**Crystals of space group P-4m2 that contain sulfur: density, mean nearest-neighbour distance and band gap**

Below you'll find density, mean nearest-neighbour distance and band gap for 13 crystals of space group P-4m2 that contain sulfur. These are calculated values (r2SCAN, run in VASP 6.6.1). The mean atomic mass doesn't come out of the calculations at all. It is fixed by the formula.

| crystal | density (g/cm³) | mean nearest-neighbour distance (Å) | mean atomic mass (u) | band gap (eV) |
|---|---|---|---|---|
| CdSnS2 | 4.16 | 2.63 | 73.8 | 0.85 |
| TlCuS2 | 6.18 | 2.38 | 83.0 | 0.00 |
| ZnPbS2 | 5.29 | 2.49 | 84.2 | 0.90 |
| ZnHgS2 | 6.06 | 2.40 | 82.5 | 0.91 |
| ZrSnS4 | 3.93 | 2.56 | 56.4 | 1.26 |
| ZnBeS2 | 3.40 | 2.18 | 34.6 | 3.53 |
| Al3CuAs2S2 | 3.63 | 2.36 | 44.8 | 1.64 |
| ZnSnS2 | 4.02 | 2.47 | 62.1 | 0.25 |
| Cd2SeS | 5.13 | 2.58 | 84.0 | 1.21 |
| MgHgS2 | 4.95 | 2.48 | 72.3 | 1.51 |
| Zn2SO | 4.85 | 2.10 | 44.7 | 1.04 |
| MgCdS2 | 3.48 | 2.47 | 50.2 | 2.63 |
| MgZnS2 | 3.03 | 2.37 | 38.5 | 3.24 |

There is a general tendency for the density to be higher where the mean atomic mass is higher, with some exceptions. It doesn't hold for ZrSnS4 and Zn2SO. With 56.4 u against 44.7 u, ZrSnS4 has the higher mean atomic mass of the two, yet its density (3.93 g/cm³) is lower than that of Zn2SO (4.85 g/cm³). ZrSnS4 has the heavier atoms but is still the less dense of the two, because they take up more room: 23.794 Å³ per atom against 15.319 Å³ for Zn2SO. Density is mean atomic mass over volume per atom, so that accounts for it fully.